For 9 crystals that contain aluminium, the band gaps were computed with G0W0@HSE06 in VASP, and the results appear in the table. The structures used here had first been relaxed with HSE06. No calculation was needed for the mean atomic mass, which followed from each formula.

```
crystal,mean atomic mass (u),band gap (eV)
YAlO3 (cubic perovskite),32.78,5.104
LaY2Al3O9 (Cm),36.11,4.396
AlInP2 (P3m1),50.94,2.458
AlCuSe2 (I-42d),62.12,2.414
Al3InP4 (Amm2),39.96,2.348
Sc4AlInN6 (Cmmm),33.81,1.475
AlAuSe2 (I-42d),95.47,1.397
InAlSb2 (P3m1),96.33,1.352
Al2Ru (Fddd),51.68,1.104
```

The band gap ranged from 1.104 eV for Al2Ru to 5.104 eV for YAlO3. The mean atomic mass and the band gap tended to move in opposite directions in this table. Not every pair followed this tendency. AlInP2 had the higher mean atomic mass (50.94 u against 33.81 u for Sc4AlInN6), yet its band gap was larger: 2.458 eV against 1.475 eV. The comparison of AlAuSe2 with Al2Ru turned up a further case. The mean atomic mass of AlAuSe2 was higher (95.47 u versus 51.68 u), and yet the band gap of AlAuSe2 was larger (1.397 eV versus 1.104 eV).